This file holds formation energy and volume per atom for 10 crystals of space group C2 that contain oxygen. The values come from MACE-MPA-0+D3(BJ) calculations run in MACE 0.3.16. Mean atomic mass comes from the chemical formula, not from the calculations.

| crystal | mean atomic mass (u) | formation energy (eV/atom) | volume per atom (Å³) |
|---|---|---|---|
| Bi4S3O3 | 98 | −0.893 | 20.1 |
| Sb4S3O3 | 63 | −0.851 | 21.2 |
| YScHf2O7 | 55 | −3.665 | 15.2 |
| MgScHfIn5O12 | 51 | −2.250 | 14.9 |
| LaYNb2O8 | 45 | −3.306 | 13.3 |
| As4S3O3 | 44 | −0.681 | 20.6 |
| Li2TaNbO6 | 38 | −2.720 | 12.0 |
| P4S3O3 | 27 | −0.860 | 19.0 |
| Si3GeO8 | 24 | −2.693 | 14.3 |
| TiSi2O6 | 22 | −3.025 | 14.4 |

In most cases, the formation energy is higher where the volume per atom is larger. This is a tendency, not a rule. The trend does not hold for YScHf2O7 and Li2TaNbO6. Volume per atom: 15.2 Å³ for YScHf2O7, 12.0 Å³ for Li2TaNbO6. Formation energy: −3.665 eV/atom for YScHf2O7, −2.720 eV/atom for Li2TaNbO6. So YScHf2O7 has the larger volume per atom, but its formation energy is lower. 4 crystals in the table contain sulfur. Their mean formation energy is −0.821 eV/atom, against −2.943 eV/atom for the rest.